**Effective hole mass, effective electron mass and minimum optical phonon frequency of crystals that contain lithium**

The following table brings together 11 crystals that contain lithium, with effective hole mass, effective electron mass and minimum optical phonon frequency for each, as calculated with PBE in the program GPAW 26.7.0.

```
crystal        structure  hole mass (mₑ)  electron mass (mₑ)  min. optical phonon at Γ (cm⁻¹)
BaLiBi             P-62m           0.151               0.125                               44
RbLiCu2Te2         P-3m1           0.235               0.126                               26
KLiCu2Te2          P-3m1           0.242               0.158                               28
LiInTe2           I4/mcm           0.448               0.216                             -131
NaLiSe      half-Heusler           0.709               0.262                              188
Li3P            P6_3/mmc           0.641               0.299                              127
LiInS2             I-42d           0.602               0.305                               86
Li6BiAs           P4/mmm           0.276               0.351                               27
NaLiC2              Imm2           2.035               0.805                              170
LiCrAsBr            P3m1           1.034               1.003                               84
LiCoO2              R-3m           3.955               1.555                              233
```

LiInTe2 has the lowest minimum optical phonon frequency in the table (-131 cm⁻¹), and LiCoO2 the highest (233 cm⁻¹). There is a general trend linking the two properties. Crystals whose minimum optical phonon frequency is higher mostly have an effective hole mass that is larger too.

The trend does not always hold. BaLiBi has a higher minimum optical phonon frequency than LiInTe2 (44 cm⁻¹ against -131 cm⁻¹), yet its effective hole mass is smaller: 0.151 mₑ compared with 0.448 mₑ. The 3 crystals in the table that contain tellurium have a mean minimum optical phonon frequency of -26 cm⁻¹, compared with 120 cm⁻¹ for the rest. A negative number in this table of phonon frequencies does not describe a real vibration at all. It stands for an imaginary frequency, and it shows that the structure is not stable in this arrangement. Calculations of this kind cannot tell whether all of these crystals can actually be made, and some of them exist only on paper.